The table below lists the net spin moments per atom of 8 crystals of space group P-6m2, which I calculated with optB88-vdW in VASP. Before these calculations I had relaxed all crystal structures with PBEsol. Mean atomic mass is taken from the formula and is not an output of the runs.

| crystal | mean atomic mass (u) | net moment per atom (μB) |
|---|---|---|
| LaNi4Cu | 72.87 | 0.1 |
| LaNi4Au | 95.11 | 0.2 |
| Mn4AlGaC2 | 42.56 | 0.8 |
| LaZnCo4 | 73.34 | 0.7 |
| La2Zn2CoNi7 | 73.20 | 0.1 |
| Co3Ge2 | 64.41 | 0.4 |
| LaZnCo3Ni | 73.30 | 0.6 |
| CoCu3 | 62.39 | 0.4 |

For LaZnCo4 I get a mean atomic mass of 73.34 u and for La2Zn2CoNi7 one of 73.20 u, so nearly the same. Their net spin moments per atom, 0.7 μB and 0.1 μB, are clearly apart. The mean atomic mass and the net spin moment per atom do not appear to be related in any clear way here. Among the entries, 4 crystals contain nickel. Their mean net spin moment per atom is 0.2 μB, while the others average 0.6 μB.

Some of these crystals exist only on paper, and calculations of this kind cannot show which of them can be made.